### Crystals of space group P1: effective hole mass and effective electron mass

This table gives calculated values of the effective hole mass and effective electron mass for 20 crystals of space group P1, obtained with r2SCAN in the unnamed plane-wave code.

<table>
<tr><th>crystal</th><th>hole mass (mₑ)</th><th>electron mass (mₑ)</th></tr>
<tr><td>AlGa2In3As6</td><td>0.111</td><td>0.044</td></tr>
<tr><td>ZnCdSn2As2P2</td><td>0.149</td><td>0.045</td></tr>
<tr><td>AlGa5Sb2As4</td><td>0.117</td><td>0.056</td></tr>
<tr><td>AlIn5SbAs3P2</td><td>0.140</td><td>0.059</td></tr>
<tr><td>AlGaIn4As4P2</td><td>0.135</td><td>0.060</td></tr>
<tr><td>Ga2CuAgTe3Se</td><td>0.188</td><td>0.072</td></tr>
<tr><td>Ga2CuAgTeSe3</td><td>0.215</td><td>0.077</td></tr>
<tr><td>GaInAg2TeSe3</td><td>0.206</td><td>0.078</td></tr>
<tr><td>MgZnCd6Hg2Se10</td><td>0.232</td><td>0.085</td></tr>
<tr><td>Zn2HgTe3</td><td>0.348</td><td>0.097</td></tr>
<tr><td>Zn4Cd8Te4Se5S3</td><td>0.319</td><td>0.117</td></tr>
<tr><td>Zn4Cd8Te4Se3S5</td><td>0.343</td><td>0.126</td></tr>
<tr><td>Zn2HgSe3</td><td>0.489</td><td>0.160</td></tr>
<tr><td>Al2GaInSbP3</td><td>0.256</td><td>0.170</td></tr>
<tr><td>Zn2HgS3</td><td>0.588</td><td>0.199</td></tr>
<tr><td>Al5Ga2InSb4As4</td><td>0.230</td><td>0.217</td></tr>
<tr><td>Zn4SiGe3N8</td><td>1.238</td><td>0.237</td></tr>
<tr><td>YAl6GaO12</td><td>4.260</td><td>0.388</td></tr>
<tr><td>ScInSiGeO7</td><td>2.133</td><td>0.455</td></tr>
<tr><td>YSc2Al2InN6</td><td>1.974</td><td>0.509</td></tr>
</table>

The effective electron mass ranges from 0.044 mₑ for AlGa2In3As6 to 0.509 mₑ for YSc2Al2InN6. Sorted by effective hole mass, the crystals fall roughly into the same order by effective electron mass. A larger effective hole mass usually comes with a larger effective electron mass. Compare Zn2HgTe3 (effective hole mass 0.348 mₑ, effective electron mass 0.097 mₑ) with Al5Ga2InSb4As4 (effective hole mass 0.230 mₑ, effective electron mass 0.217 mₑ). The effective hole mass is larger for Zn2HgTe3, but the effective electron mass is smaller, contrary to the tendency. The effective electron mass decreases at each step of the series Zn2HgS3 0.199 mₑ, Zn2HgSe3 0.160 mₑ, Zn2HgTe3 0.097 mₑ, in which only one element changes, moving down a group of the periodic table.